Elastic constant C11 and density of crystals that contain magnesium

Below are 12 crystals that contain magnesium with their elastic constant C11 and density, calculated with PBEsol using VASP 6.6.1.

```
crystal                    C11 (GPa)  density (g/cm³)
Mg6TeSe3S2 (P3m1)                 70            3.063
MgTiN2 (I-42d)                   205            3.357
MgTiO3 (cubic perovskite)        363            3.631
Ca2MgSbN (P4/mmm)                140            3.936
SrMg2InSn (I4mm)                  71            4.503
MgSn3S4 (Pm-3m)                  152            4.716
MgGeO3 (R32)                     323            4.966
MgSnN2 (R3m)                     225            5.048
MgZn5O6 (P31m)                   201            5.219
LaMg2TaO6 (R-3)                  275            6.039
MgRh2O4 (spinel)                 237            6.309
MgZnAg2 (Heusler)                103            7.828
```

The elastic constant C11 and the density show no clear relation in this table.